Exercise: minimum direct gaps for crystals of space group P4/mmm

We look at 6 crystals of space group P4/mmm. The table gives their minimum direct gaps. The values were calculated in VASP with PBEsol+U. The structures used here come from an earlier relaxation with PBEsol. The mean atomic mass is not a calculated result. It follows from the formula.

| crystal | minimum direct gap (eV) | mean atomic mass (u) |
|---|---|---|
| SrCaHf2O6 | 3.95 | 58.07 |
| SrCaZr2O6 | 3.57 | 40.61 |
| Sr2ZrTiO6 | 2.61 | 41.03 |
| SrCaTi2O6 | 2.54 | 31.94 |
| Sr2NbAlO6 | 2.49 | 39.11 |
| TiSnPb2O6 | 2.32 | 67.70 |

The minimum direct gap ranges from 2.32 eV for TiSnPb2O6 to 3.95 eV for SrCaHf2O6. There is no clear connection between the minimum direct gap and the mean atomic mass in these data. The mean minimum direct gap is 3.35 eV for the 3 crystals that contain calcium. For the others it is 2.47 eV. Going down the group in SrCaTi2O6 2.54 eV, SrCaZr2O6 3.57 eV, SrCaHf2O6 3.95 eV, the minimum direct gap rises step by step.